## Results for sheets that contain sulfur: ionisation energy and electron affinity

For 6 sheets that contain sulfur, the ionisation energy and electron affinity were computed with GPAW using HSE06@PBE. The values are collected in the table below. Geometries were taken from an earlier relaxation with rVV10.

\begin{tabular}{lrrr}
\hline
crystal & form & ionisation energy (eV) & electron affinity (eV) \\
\hline
AgBP2S6 & 3 layers & 6.4 & 4.2 \\
W2MoS6 & single layer & 6.0 & 3.7 \\
GeS & single layer & 5.4 & 3.0 \\
Ge2SeS & 4 layers & 5.1 & 3.4 \\
MoS2 & 3 layers & 5.6 & 4.0 \\
SnS & single layer & 5.0 & 2.9 \\
\hline
\end{tabular}

At the upper end of the ionisation energy values stands AgBP2S6 with 6.4 eV. The lower end is held by SnS, with 5.0 eV. Where the ionisation energy is higher, the electron affinity is usually larger too. A comparison of W2MoS6 with MoS2 runs the other way. With 6.0 eV against 5.6 eV, the ionisation energy of W2MoS6 is higher, while its electron affinity, 3.7 eV against 4.0 eV, is smaller.